# Table of density and volume per atom for crystals of two elements

For 9 crystals of two elements, the density and volume per atom were calculated with revPBE+D4, using VASP, and are given below.

\begin{tabular}{lrrr}
\hline
crystal & structure & density (g/cm³) & volume per atom (Å³) \\
\hline
PbS & Cmcm & 7.8 & 25.5 \\
TiTe2 & CdI2 type & 6.6 & 25.4 \\
CdSe & rock salt & 7.0 & 22.6 \\
TiSe2 & CdI2 type & 5.5 & 20.7 \\
InP & rock salt & 6.0 & 20.2 \\
MoS2 & R3m & 5.3 & 16.7 \\
ScGa3 & Cu3Au type & 6.4 & 16.4 \\
ZrB & rock salt & 5.9 & 14.4 \\
NiSi2 & fluorite & 5.0 & 12.8 \\
\hline
\end{tabular}

- The calculated volume per atom was largest for PbS (25.5 Å³) and smallest for NiSi2 (12.8 Å³).
- The density tended to follow the volume per atom. Crystals whose volume per atom was larger generally showed a higher density.
- TiSe2 and ScGa3 went against this. With a volume per atom of 20.7 Å³, TiSe2 exceeded ScGa3, at 16.4 Å³, yet the density of TiSe2 was 5.5 g/cm³ and thus lower than the 6.4 g/cm³ of ScGa3.
- In the comparison of MoS2 with ZrB, the tendency was broken as well. The volume per atom of MoS2 was larger than that of ZrB (16.7 Å³ against 14.4 Å³), but its density was lower (5.3 g/cm³ against 5.9 g/cm³).
- Densities were obtained by dividing the mean atomic mass, in u, by the volume per atom, in Å³, and multiplying by 1.6605 to convert to g/cm³.